# Poisson's ratio, volume per atom and formation energy of crystals that contain silicon

The following table gathers 7 crystals that contain silicon, together with their Poisson's ratio, volume per atom and formation energy as calculated at the PET-OMat-S level in UPET 0.3.1.

\begin{tabular}{lrrr}
\hline
crystal & Poisson's ratio & volume per atom (Å³) & formation energy (eV/atom) \\
\hline
CdAg2SiTe4 (Ama2) & 0.392 & 32.86 & -0.102 \\
Ti3NiSi8 (Pm-3m) & 0.371 & 16.44 & -0.127 \\
Pd2SiGe (P2\_1/c) & 0.344 & 15.86 & -0.490 \\
CoPtSiGe (Pmc2\_1) & 0.321 & 14.25 & -0.459 \\
Hf2SiN4 (Imma) & 0.309 & 11.74 & -1.232 \\
Si3N4 (P6\_3/m) & 0.282 & 10.62 & -1.161 \\
TaNb3Si8 (C222) & 0.210 & 14.80 & -0.530 \\
\hline
\end{tabular}

Of all the crystals here, CdAg2SiTe4 has the highest Poisson's ratio (0.392), while TaNb3Si8 has the lowest (0.210). Crystals with a higher formation energy tend to have a higher Poisson's ratio as well. Not every pair follows the trend. Compare TaNb3Si8 and Hf2SiN4: the formation energy is -0.530 eV/atom for TaNb3Si8 and -1.232 eV/atom for Hf2SiN4, while the Poisson's ratio is 0.210 and 0.309, so here the Poisson's ratio is lower for the crystal whose formation energy is higher.